## Table of volumes per atom for crystals that contain platinum

For 15 crystals that contain platinum, the table gives volumes per atom as calculated with rev-vdW-DF2 in VASP. The mean atomic mass needs no calculation beyond the formula.

```
crystal	structure	mean atomic mass (u)	volume per atom (Å³)
PtI2	P2_1/c	150	31.9
PtSbTe3	R-3m	140	27.4
TiPtTe4	P2/m	126	26.7
TaPtTe2Se2	Pm	132	24.5
ZrPtTe2S2	Pm	101	23.9
HfPtTeSe3	Pm	123	23.9
ZrPtSe3S	Pm	93	22.2
PtWSe4	P-3m1	116	21.4
Pt4TeSe7	Cm	122	21.2
NbPt3Se7S	P3m1	105	21.1
HfPtS4	P2/m	84	20.3
CoPtTeS	R3m	103	20.2
Pt3Se5S	P3m1	112	20.0
NbPtS4	P2/m	69	19.5
PtO2	CdI2 type	76	11.7
```

Volume per atom and mean atomic mass tend to rise together, with a larger volume per atom mostly paired with a higher mean atomic mass. Compare ZrPtSe3S with Pt3Se5S: volume per atom 22.2 Å³ against 20.0 Å³, mean atomic mass 93 u against 112 u. The volume per atom of ZrPtSe3S is larger, and still its mean atomic mass is lower. Of all entries, PtI2 has the largest volume per atom (31.9 Å³) and PtO2 the smallest (11.7 Å³). Calculations of this kind do not show whether all these crystals can be made. Some exist only on paper.